The table below summarises the elastic constant C11, elastic constant C33 and volume per atom of 8 crystals that contain hafnium. All values were obtained from MACE-MPA-0 calculations performed in MACE 0.3.16.

| crystal | structure | C11 (GPa) | C33 (GPa) | volume per atom (Å³) |
|---|---|---|---|---|
| Ba2HfSi2O8 | P4bm | 188.45 | 83.8 | 15.8 |
| Hf2Nb3C5 | R-3m | 537.59 | 555.0 | 11.8 |
| Zr2HfSi3C6 | P31m | 233.02 | 236.3 | 13.3 |
| Zr2HfTiN4 | P4mm | 432.10 | 489.2 | 11.5 |
| HfGaNi2As | I4mm | 173.35 | 214.8 | 14.7 |
| HfTiWC2 | R3m | 404.08 | 418.3 | 12.4 |
| HfTi3Al2C2 | P3m1 | 256.07 | 229.5 | 14.6 |
| Hf2ZnPd | P4/mmm | 147.87 | 145.4 | 18.2 |

The volume per atom and the elastic constant C33 broadly move in opposite directions: where the former is larger, the latter is usually lower. Hf2Nb3C5 and Zr2HfTiN4 run counter to this tendency. The volume per atom of Hf2Nb3C5 (11.8 Å³) exceeds that of Zr2HfTiN4 (11.5 Å³), whereas the elastic constant C33 of Hf2Nb3C5 (555.0 GPa) is higher than that of Zr2HfTiN4 (489.2 GPa).